Below you will find 14 point defects in crystals that contain sulfur, each with its gap between filled and empty levels and maximum atomic spin moment as calculated in GPAW with PBE.

\begin{tabular}{lrrrr}
\hline
crystal & crystal structure & defect & gap between filled and empty levels (eV) & max. spin moment of an atom (μB) \\
\hline
CsLi3S2 & P-3m1 & As-doped, cell of 36 atoms & 0.000 & 0.27 \\
Pb5TeS4 & R-3m & Pb vacancy (site 2 of 3), cell of 29 atoms & 0.000 & 0.00 \\
MnS & I-4m2 & S interstitial, cell of 33 atoms & 0.000 & 3.99 \\
Cs2Na2TeS & P4mm & Cs vacancy (14-fold site), cell of 23 atoms & 0.000 & 0.08 \\
Li2S & Immm & P-doped, +3.6\% biaxial strain in the (110) plane, cell of 24 atoms & 0.000 & 0.25 \\
AlGaS3 & C2/m & 16.7\% Ge & 0.000 & 0.13 \\
In2S3 & R-3c & P-doped, cell of 30 atoms & 0.000 & 0.20 \\
MgCd2S3 & I-4m2 & As-doped, cell of 30 atoms & 0.000 & 0.19 \\
TiPbSO2 & P4mm & Ti-on-Pb antisite, cell of 30 atoms & 0.000 & 0.55 \\
CsSb2S4 & P-1 & Sb vacancy (site 2 of 2), cell of 27 atoms & 0.121 & 0.12 \\
BaS2 & C2/c & 6.25\% As & 0.139 & 0.23 \\
Ca2CdHgS4 & P3m1 & 6.25\% P & 0.194 & 0.27 \\
ZnGa2S4 & I-4 & Pb-doped, cell of 35 atoms & 0.204 & 0.11 \\
Tl2SnAs2S6 & P-3 & S-on-Tl antisite, cell of 33 atoms & 0.228 & 0.24 \\
\hline
\end{tabular}

The maximum atomic spin moment is largest for the S interstitial in MnS (3.99 μB) and smallest for the Pb vacancy in Pb5TeS4 (0.00 μB). If you sort the crystals by maximum atomic spin moment, the gap between filled and empty levels jumps around without any clear trend.